### Calculated band gaps for crystals that contain scandium

For 8 crystals that contain scandium, the band gaps were calculated with AM05 in Elk 10.4.9. The results are listed in the table below. Structural relaxation preceded the calculations and was done with PBE. The mean atomic mass follows from the formula of each crystal and therefore does not depend on the calculations.

```json
[
  {"crystal": "Sc2AlInN4", "structure": "Pmmm", "band gap (eV)": 0.8, "mean atomic mass (u)": 36.0},
  {"crystal": "YScN2", "structure": "P4/mmm", "band gap (eV)": 0.0, "mean atomic mass (u)": 40.5},
  {"crystal": "ScAlInN3", "structure": "P3m1", "band gap (eV)": 1.6, "mean atomic mass (u)": 38.1},
  {"crystal": "ScGe", "structure": "Cmcm", "band gap (eV)": 0.0, "mean atomic mass (u)": 58.8},
  {"crystal": "Sc5Ga2N7", "structure": "C2/m", "band gap (eV)": 0.4, "mean atomic mass (u)": 33.0},
  {"crystal": "Sc5In2N7", "structure": "C2/m", "band gap (eV)": 0.6, "mean atomic mass (u)": 39.5},
  {"crystal": "ScB2", "structure": "P6/mmm", "band gap (eV)": 0.0, "mean atomic mass (u)": 22.2},
  {"crystal": "Sc2InN3", "structure": "P-3m1", "band gap (eV)": 0.4, "mean atomic mass (u)": 41.1}
]
```

Averaged over the 4 crystals that contain indium, the band gap is 0.9 eV, compared with 0.1 eV for the rest. The table shows no clear relation between mean atomic mass and band gap.